The table below lists the change in volume per atom, distance to the site's neighbours and substitution energy of 13 carbon-doped crystals that contain nitrogen, all calculated with MACE-MPA-0+D3(BJ) in MACE 0.3.16.

```
crystal   crystal structure                     defect  change in volume (%)  mean distance to neighbours (Å)  substitution energy (eV)
YScAl2N4               R-3m  C-doped, cell of 32 atoms                   1.1                           2.2218                     3.563
Al2GaN3              I4/mmm  C-doped, cell of 30 atoms                   1.3                           2.0499                     2.846
AlN                wurtzite  C-doped, cell of 48 atoms                   0.4                           1.9012                     3.737
Al3NO3                 R-3m  C-doped, cell of 28 atoms                   1.0                           1.8904                     4.010
GaInN2                 P3m1  C-doped, cell of 36 atoms                   0.6                           2.0665                     2.486
Al3B5N8                  Cm  C-doped, cell of 32 atoms                   1.0                           1.5668                     3.515
Y3AlN4                 R-3m  C-doped, cell of 32 atoms                   0.9                           2.4191                     3.893
In3P2N                   Pm  C-doped, cell of 24 atoms                   0.4                           2.2140                     1.777
YSc2N3                 P2/m  C-doped, cell of 24 atoms                   1.2                           2.3386                     3.583
Ge3N4                 I-43d  C-doped, cell of 28 atoms                   0.5                           1.8967                     2.277
Sc4InN5                C2/m  C-doped, cell of 30 atoms                   1.0                           2.2713                     3.383
Sc2InN3              I4/mmm  C-doped, cell of 30 atoms                   0.8                           2.2794                     2.768
YAl3N4                 P3m1  C-doped, cell of 32 atoms                   0.7                           1.9697                     3.843
```

C-doped Y3AlN4 has the largest distance to the site's neighbours in the table (2.4191 Å), and C-doped Al3B5N8 has the smallest distance to the site's neighbours (1.5668 Å). Comparing the distance to the site's neighbours with the change in volume per atom across the table, there is no clear pattern.

A similar distance to the site's neighbours doesn't mean a similar change in volume per atom here. C-doped YScAl2N4 and C-doped In3P2N have 2.2218 Å and 2.2140 Å, but 1.1 % and 0.4 %. The 4 crystals that contain scandium have a mean distance to the site's neighbours of 2.2778 Å. The rest come to 1.9971 Å.